# Longitudinal speed of sound and Debye temperature of crystals that contain iron

For 7 crystals that contain iron, we calculated the longitudinal speed of sound and Debye temperature with EAM, using LAMMPS, and collect the results here.

| crystal | structure | longitudinal speed of sound (km/s) | elastic Debye temperature (K) |
|---|---|---|---|
| FeNi2Au | Pmma | 3.83 | 249 |
| Ta3Fe | Fm-3m | 3.85 | 226 |
| FeNiPt | Imm2 | 4.23 | 271 |
| Fe2Ni2PdPt3 | Pmmm | 4.30 | 273 |
| Fe3NiPdPt | Amm2 | 4.35 | 295 |
| Fe8Ni3Pt | P-3m1 | 4.46 | 298 |
| Fe2Ni9Pt | P-3m1 | 5.17 | 395 |

Of all entries, Fe2Ni9Pt has the highest Debye temperature, at 395 K, and Ta3Fe the lowest, at 226 K. Crystals with a higher Debye temperature tend to have a higher longitudinal speed of sound as well. FeNi2Au runs against this trend: its Debye temperature is higher than that of Ta3Fe (249 K against 226 K), yet its longitudinal speed of sound, at 3.83 km/s, is lower than the 3.85 km/s of Ta3Fe.